**Selected point defects in crystals that contain nitrogen: calculated maximum gap near the Fermi level and maximum atomic spin moment**

This table contains calculated maximum gap near the Fermi level and maximum atomic spin moment for 14 point defects in crystals that contain nitrogen. Method: AM05. Code: SIESTA. All calculations use structures previously relaxed with PBEsol.

```
crystal    crystal structure                                                                  defect  max. gap near the Fermi level (eV)  max. spin moment of an atom (μB)
GaAl3N4                 P3m1       C-doped, +3% biaxial strain in the (0001) plane, cell of 32 atoms                                2.70                               0.4
ScAl2N3               P6_3mc                                              Hg-doped, cell of 36 atoms                                2.66                               0.2
AlN              zinc blende                                               C-doped, cell of 54 atoms                                2.34                               0.4
Ge2SiN4               P2_1/m                                            Si vacancy, cell of 27 atoms                                2.23                               0.8
ZnSiN2                  R-3m                                             N vacancy, cell of 27 atoms                                2.17                               0.1
AlBN2                   P3m1                                              Ge-doped, cell of 36 atoms                                2.05                               0.2
Si3N4                 P6_3/m                                        N interstitial, cell of 29 atoms                                2.01                               0.4
Si4GeSnN8                 Pm                              Si vacancy (site 1 of 4), cell of 27 atoms                                1.96                               0.9
Ga3AlN4                P-43m                                            Al vacancy, cell of 31 atoms                                1.86                               0.5
ScGaN2                  P3m1                                            Ga vacancy, cell of 35 atoms                                1.66                               0.7
GaAlN2                  P3m1                                        N interstitial, cell of 49 atoms                                1.64                               0.4
Si3Ge3N8                  Pm                                                                6.25% Se                                1.50                               0.3
GaN              zinc blende                                        N interstitial, cell of 33 atoms                                1.21                               0.3
InAlN2                  P3m1  Al vacancy, +1.6% biaxial strain in the (0001) plane, cell of 35 atoms                                0.85                               0.6
```

Of the crystals listed, C-doped GaAl3N4 has the largest maximum gap near the Fermi level (2.70 eV) and the Al vacancy in InAlN2 the smallest (0.85 eV). The maximum gap near the Fermi level does not follow the maximum atomic spin moment in any consistent way here.